Volume per atom and density of crystals of space group P4/mmm

The table below lists 12 crystals of space group P4/mmm with their volume per atom and density, all of them calculated with PBE in the unnamed code.

```
crystal,volume per atom (Å³),density (g/cm³)
Ga7As,19.3,6.1
Mg5ZnS6,17.7,3.0
Sc2AlAs3,32.7,2.9
Pt,18.9,17.1
CaF,34.6,1.4
CaI3,53.4,3.3
TiTa2Si3,23.8,5.7
LiH,15.8,0.4
Zn5O,17.6,5.4
LiBe4,14.9,1.0
RuBi,19.6,13.1
ZnSbO,20.1,5.6
```

- If you run down the column, CaI3 has the largest volume per atom at 53.4 Å³, and LiBe4 has the smallest at 14.9 Å³.
- If you try to line up the volumes per atom against the densities, no clear pattern comes out for these crystals.
- Dividing the mean atomic mass in u by the volume per atom in Å³ and multiplying by 1.6605 gives the density in g/cm³, since density is simply mass over volume per atom.
- With volumes per atom of 19.3 Å³ and 19.6 Å³, Ga7As and RuBi are practically level, while their densities, 6.1 g/cm³ and 13.1 g/cm³, differ clearly.